In the table, 6 crystals of space group I4mm are listed together with their volume per atom and Fermi velocity, obtained from PBE calculations performed in VASP.

```
crystal	volume per atom (Å³)	mean Fermi velocity (×10⁵ m/s)
SnP	22.727	13.0
SnAs	25.597	12.7
SnSb	31.070	11.8
PtWGe	16.124	4.1
TiAlCu	14.601	3.0
MnFeNi	11.087	2.3
```

When the crystals are compared in pairs, the one with the larger volume per atom usually also has the higher Fermi velocity. A counterexample is SnSb, whose volume per atom (31.070 Å³) is larger than that of SnP (22.727 Å³) but whose Fermi velocity (11.8 ×10⁵ m/s) is lower than the value for SnP (13.0 ×10⁵ m/s). A mean Fermi velocity of 12.5 ×10⁵ m/s is obtained for the 3 crystals that contain tin, compared with 3.1 ×10⁵ m/s for the others.